Listed below are 14 films that contain selenium with their minimum direct gap and ionisation energy. All values were calculated with PBEsol, using GPAW 26.7.0. The structures used here were relaxed in advance at the r2SCAN level.

\begin{tabular}{lrrrr}
\hline
crystal & crystal structure & film & minimum direct gap (eV) & ionisation energy (eV) \\
\hline
ZnSe(10-10) & wurtzite & 10.4 Å & 1.699 & 5.709 \\
MgCd2Te2Se(010) & Cm & 4.5 Å & 2.447 & 5.761 \\
Cd3Se2S(100) & Imm2 & 6.5 Å & 1.588 & 5.753 \\
ZnHgSeS(11-20) & R3m & 6.0 Å & 1.414 & 5.724 \\
Cd3SeS2(010) & Imm2 & 6.3 Å & 1.528 & 5.723 \\
Pb3Se2S(010) & Immm & 12.1 Å & 1.125 & 4.470 \\
GeSnTeSe(11-20) & R3m & 4.2 Å & 1.346 & 4.666 \\
Cd2TeSe(100) & P4/nmm & 8.3 Å & 0.986 & 4.865 \\
Hg2SeS(11-20) & P3m1 & 6.4 Å & 1.104 & 5.659 \\
Cd3TeSe2(10-10) & P6\_3mc & 11.4 Å & 0.915 & 5.387 \\
ZnHgTeSe(11-20) & P3m1 & 8.6 Å & 1.136 & 5.451 \\
ZnIn2Se4(101) & I-42m & 10.2 Å & 1.054 & 5.617 \\
CdSeO4(100) & Pmn2\_1 & 13.1 Å & 2.349 & 7.745 \\
ZnBeCdSe3(11-20) & P3m1 & 7.9 Å & 1.966 & 5.819 \\
\hline
\end{tabular}

On the whole, the minimum direct gap is larger where the ionisation energy is higher. One exception: ZnIn2Se4(101) has a higher ionisation energy than GeSnTeSe(11-20), 5.617 eV against 4.666 eV, but a smaller minimum direct gap, 1.054 eV against 1.346 eV. For ZnSe(10-10) and MgCd2Te2Se(010) the ionisation energy is nearly equal, 5.709 eV against 5.761 eV, whilst the minimum direct gap is 1.699 eV against 2.447 eV. At the top of the range in ionisation energy stands CdSeO4(100), with 7.745 eV. At the bottom stands Pb3Se2S(010), with 4.470 eV.